For this report I calculated the Debye temperature and elastic constant C12 of 9 crystals of two elements, using optB88-vdW in VASP 6.6.1, and the results are gathered in the table below. It should be said that the mean atomic mass is taken from the formula and is not an output of the calculations.

```
crystal     structure  mean atomic mass (u)  elastic Debye temperature (K)  C12 (GPa)
Li2O     antifluorite                  9.96                            963       21.2
Li2S     antifluorite                 15.31                            597       20.0
MnRh        CsCl type                 78.92                            404      148.5
Li2Se    antifluorite                 30.95                            386       18.1
ScCu        CsCl type                 54.25                            353       73.0
Ta3In          P4/mmm                164.42                            278      140.7
MgAg        CsCl type                 66.09                            274       59.5
Li2Te    antifluorite                 47.16                            273       16.4
Ga2Au    antifluorite                112.14                            155       60.0
```

Looking at the elastic constant C12, the two ends of the range are MnRh at 148.5 GPa and Li2Te at 16.4 GPa. There is a general tendency for the mean atomic mass to be higher where the elastic constant C12 is higher. One exception concerns Li2O and Li2Te. The elastic constant C12 is higher for Li2O (21.2 GPa) than for Li2Te (16.4 GPa), while the mean atomic mass of Li2O, at 9.96 u, is lower than that of Li2Te, at 47.16 u. Along Li2O 21.2 GPa, Li2S 20.0 GPa, Li2Se 18.1 GPa, Li2Te 16.4 GPa the elastic constant C12 drops with each step down the group.